**Crystals that contain oxygen: effective electron mass, density and minimum direct gap**

The effective electron mass, density and minimum direct gap listed here for 7 crystals that contain oxygen are calculated values. We obtained them with r2SCAN in VASP. The column with the mean atomic mass was not calculated. It is simply worked out from the chemical formula.

```
crystal      structure  electron mass (mₑ)  mean atomic mass (u)  density (g/cm³)  minimum direct gap (eV)
WMoO6             Cmmm               0.255                 46.97            5.201                    0.535
CdGe2SnO7           C2               0.268                 44.40            5.688                    2.724
Sn2Bi2O7         Fd-3m               0.396                 69.76            8.466                    3.479
Sr2TiPbO6         Amm2               0.499                 52.63            6.300                    2.209
Si3GeO8           P3m1               0.587                 23.74            2.215                    5.478
TaVO5             Pnma               0.726                 44.56            4.477                    2.526
Lu3Y3Ta2O14         C2               1.211                 62.61            7.952                    4.106
```

Across the table, a higher mean atomic mass tends to go with a higher density. WMoO6 and CdGe2SnO7 go against this tendency. WMoO6 has the higher mean atomic mass of the two (46.97 u against 44.40 u), yet its density (5.201 g/cm³) is lower than that of CdGe2SnO7 (5.688 g/cm³). With a volume per atom of 14.996 Å³ against 12.960 Å³, WMoO6 is less dense than CdGe2SnO7 even though its atoms are heavier on average. Of the crystals listed, Sn2Bi2O7 has the highest density (8.466 g/cm³) and Si3GeO8 the lowest (2.215 g/cm³).